**Exercise: comparing minimum optical phonon frequency, Young's modulus and Debye temperature across crystals of three elements**

We start from a table of 12 crystals of three elements. For each one it gives the minimum optical phonon frequency, Young's modulus and Debye temperature, as calculated with PET-OMat-S in UPET 0.3.1.

| crystal | min. optical phonon at Γ (cm⁻¹) | Young's modulus (GPa) | elastic Debye temperature (K) |
|---|---|---|---|
| VOsSb (half-Heusler) | 163.74 | 70.8 | 194.21 |
| ZrNiH2 (Cmmm) | −550.04 | 138.1 | 435.50 |
| TaMo3N4 (P-3m1) | 98.39 | 513.9 | 668.70 |
| Sr3Ir2S7 (C2/m) | −146.90 | 41.8 | 199.16 |
| FePdPt (P3m1) | 68.82 | 186.9 | 312.01 |
| NiPdGe2 (Pmm2) | 97.61 | 100.4 | 280.70 |
| Co2Ni2Pd (R-3m) | 74.94 | 227.6 | 442.98 |
| Hf5CN4 (R-3m) | 74.32 | 370.1 | 480.45 |
| Ce2AsN (R-3m) | 99.57 | 124.8 | 309.55 |
| FeCo2Sn (Heusler) | 173.37 | 124.4 | 316.74 |
| Al2RhIr (P3m1) | 68.50 | 142.3 | 316.10 |
| Al3In2Bi5 (R3m) | 17.70 | 42.8 | 164.09 |

Crystals with a higher Debye temperature mostly have a higher Young's modulus as well. A case that runs against it is ZrNiH2, whose Debye temperature of 435.50 K exceeds the 312.01 K of FePdPt, while its Young's modulus of 138.1 GPa is lower than the value for FePdPt, 186.9 GPa. The Debye temperature ranges from 164.09 K for Al3In2Bi5 up to 668.70 K for TaMo3N4.

In the table of phonon frequencies, a negative entry stands for an imaginary frequency. An imaginary frequency tells us that the structure is not stable in this form.